## Table of mean nearest-neighbour distance and density for crystals of two elements

MACE 0.3.16 calculations with MACE-MPA-0+D3(BJ) supplied the mean nearest-neighbour distance and density of the 10 crystals of two elements tabulated below. Mean atomic masses in the table come directly from the formulas, not from the calculations.

```
crystal    structure  mean nearest-neighbour distance (Å)  density (g/cm³)  mean atomic mass (u)
SiO2            Cmce                               1.6142              1.9                 20.03
SiS2            Ibam                               2.1406              2.1                 30.74
SiO2        P4_32_12                               1.6255              2.4                 20.03
MgO      zinc blende                               1.9761              2.8                 20.15
SiC      zinc blende                               1.8863              3.2                 20.05
Sc2O3           Ia-3                               2.0882              3.8                 27.58
ZrS2          P2_1/c                               2.5621              4.4                 51.78
Sb2S3           Pnma                               2.5420              4.7                 67.94
Sn3N4         P6_3/m                               2.0356              5.8                 58.88
Lu2S3           R-3c                               2.6185              6.5                 89.22
```

The mean atomic mass and the mean nearest-neighbour distance mostly rise together in this table. Against the trend, Sn3N4 combines a higher mean atomic mass than SiS2 (58.88 u versus 30.74 u) with a smaller mean nearest-neighbour distance (2.0356 Å versus 2.1406 Å).